**Calculated surface energy and ionisation energy of films that contain silver**

Values of surface energy and ionisation energy are given for 16 films that contain silver. All were calculated with PBEsol in the unnamed plane-wave code.

\begin{tabular}{lrrrr}
\hline
crystal & crystal structure & film & surface energy (J/m²) & ionisation energy (eV) \\
\hline
TaAgS3(110) & Cmcm & 6.5 Å & 0.9 & 5.43 \\
Al2CuAgTe4(100) & I-42m & 15.2 Å & 0.8 & 5.05 \\
Ag6TeO6(11-20) & R-3 & 10.3 Å & 0.7 & 5.14 \\
Ag2O(111) & Pn-3m & 8.2 Å & 0.6 & 5.13 \\
GaInAg2Se4(100) & I-4 & 12.0 Å & 0.6 & 5.70 \\
SrAgBiSe3(010) & P2\_1/m & 8.4 Å & 0.5 & 5.18 \\
MgAg2GeTe4(100) & I-42m & 15.8 Å & 0.4 & 5.50 \\
Ag2S3(100) & Fdd2 & 9.0 Å & 0.4 & 5.46 \\
TlAgSe(010) & Pnma & 6.9 Å & 0.3 & 4.74 \\
ZnGaAgSe3(010) & Cm & 8.0 Å & 0.3 & 5.60 \\
GaAgBrN(11-20) & R3m & 10.0 Å & 0.3 & 6.25 \\
Ag3AsS4(100) & Pmn2\_1 & 7.7 Å & 0.3 & 5.79 \\
Ag3PSe4(100) & Pmn2\_1 & 15.7 Å & 0.3 & 5.23 \\
CeYAg2Se4(100) & C2/m & 18.5 Å & 0.2 & 3.81 \\
Ag2SiTe3(010) & Cmc2\_1 & 7.6 Å & 0.2 & 5.00 \\
CuAgI2(11-20) & P3m1 & 8.6 Å & 0.1 & 5.02 \\
\hline
\end{tabular}

CeYAg2Se4(100) has the lowest ionisation energy in the table, at 3.81 eV. The highest ionisation energy, 6.25 eV, is found for GaAgBrN(11-20). Sorting the entries by surface energy does not bring the ionisation energy into any clear order. The 3 crystals that contain gallium have a mean ionisation energy of 5.85 eV, the remaining ones a mean of 5.11 eV.